**Crystals of three elements and their calculated density, minimum optical phonon frequency and lattice thermal conductivity at 300 K**

The following table holds calculated values. It gives the density, minimum optical phonon frequency and lattice thermal conductivity at 300 K for 6 crystals of three elements. The calculations used r2SCAN in the unnamed code.

\begin{tabular}{lrrrr}
\hline
crystal & structure & density (g/cm³) & min. optical phonon at Γ (cm⁻¹) & lattice thermal conductivity at 300 K (W/(m K)) \\
\hline
Al5GaP6 & P3m1 & 2.63 & 60.8 & 55.23 \\
Al3Sb2As & Imm2 & 4.08 & 71.9 & 43.95 \\
LaTaO4 & P2/c & 7.69 & 101.7 & 6.11 \\
Ca2SnO4 & Imma & 4.26 & 114.8 & 12.69 \\
SiSn3O8 & Cmmm & 6.50 & 132.2 & 26.27 \\
Mg2SbN3 & Cmc2\_1 & 4.35 & 139.4 & 39.74 \\
\hline
\end{tabular}

The table shows a tendency. The density mostly falls as the lattice thermal conductivity at 300 K grows. SiSn3O8 and Ca2SnO4 form an exception. SiSn3O8 has the higher lattice thermal conductivity at 300 K of the two, with 26.27 W/(m K) against 12.69 W/(m K). Its density, however, is higher, with 6.50 g/cm³ against 4.26 g/cm³.

The mean density is 6.15 g/cm³ for the 3 crystals that contain oxygen. It is 3.69 g/cm³ for all other crystals. No crystal in the table has a density above that of LaTaO4, which is 7.69 g/cm³. None has a density below that of Al5GaP6, which is 2.63 g/cm³.